### Density, formation energy and lattice parameter a of crystals of space group P2/m: calculated values

The table lists the density, formation energy and lattice parameter a of 6 crystals of space group P2/m, as calculated with rev-vdW-DF2 in Quantum ESPRESSO. The mean atomic mass in the table is not a result of the calculations but follows from the formula.

| crystal | density (g/cm³) | formation energy (eV/atom) | a (Å) | mean atomic mass (u) |
|---|---|---|---|---|
| Hf3TiS8 | 5.4 | -1.67 | 5.808 | 69.98 |
| TiPtS4 | 5.4 | -0.90 | 5.606 | 61.86 |
| CdPbI4 | 5.8 | -0.87 | 6.955 | 137.87 |
| ZrTiTe4 | 6.4 | -0.80 | 6.588 | 108.25 |
| MoSnSe4 | 6.2 | -0.33 | 5.756 | 88.42 |
| GeSnSb4Te8 | 6.3 | -0.14 | 7.529 | 121.37 |

Where the mean atomic mass is higher, the lattice parameter a is mostly larger too. This tendency is not followed by CdPbI4 and GeSnSb4Te8. Although CdPbI4 has the higher mean atomic mass (137.87 u, compared with 121.37 u for GeSnSb4Te8), its lattice parameter a of 6.955 Å is smaller than the 7.529 Å of GeSnSb4Te8.